**Worked example: the formation energy and minimum direct gap of crystals that contain magnesium**

In this example we consider 14 crystals that contain magnesium. For each of them the formation energy and minimum direct gap were calculated at the r2SCAN level using VASP, and the results are collected in the following table.

| crystal | structure | formation energy (eV/atom) | minimum direct gap (eV) |
|---|---|---|---|
| MgBeSe2 | P3m1 | -1.101 | 3.347 |
| MgZn2Cd2Te5 | R3m | -0.641 | 1.289 |
| MgZn2CdS4 | Cm | -1.085 | 2.532 |
| MgZrInIr | F-43m | -0.596 | 1.529 |
| MgAlGaO4 | R3m | -2.658 | 3.680 |
| MgSn2O3 | Cmm2 | -1.757 | 1.817 |
| Mg4CdTe4Se | R-3m | -0.929 | 0.920 |
| MgInBr3 | Pnma | -1.442 | 2.640 |
| BaMgZrHfO6 | I-4 | -3.410 | 4.523 |
| MgZnSi2O6 | Cm | -2.492 | 2.467 |
| Mg3Zr2O7 | Cmc2_1 | -3.295 | 4.950 |
| MgZnHgTe3 | Imm2 | -0.586 | 1.114 |
| SrMgS2 | P4/mmm | -1.863 | 2.249 |
| LaYMgO4 | Aem2 | -3.516 | 4.358 |

Of the crystals in the table, Mg3Zr2O7 has the largest minimum direct gap, 4.950 eV, and Mg4CdTe4Se has the smallest, 0.920 eV. The table suggests an inverse connection between formation energy and minimum direct gap. Crystals with a higher formation energy usually show a smaller minimum direct gap. The tendency does not hold for every pair. Compare MgBeSe2 and MgZnSi2O6: MgBeSe2 has the higher formation energy (-1.101 eV/atom against -2.492 eV/atom), while its minimum direct gap is larger (3.347 eV against 2.467 eV). If we separate the 3 crystals that contain tellurium from the rest, we find an average minimum direct gap of 1.108 eV for this group and 3.099 eV for the remaining crystals.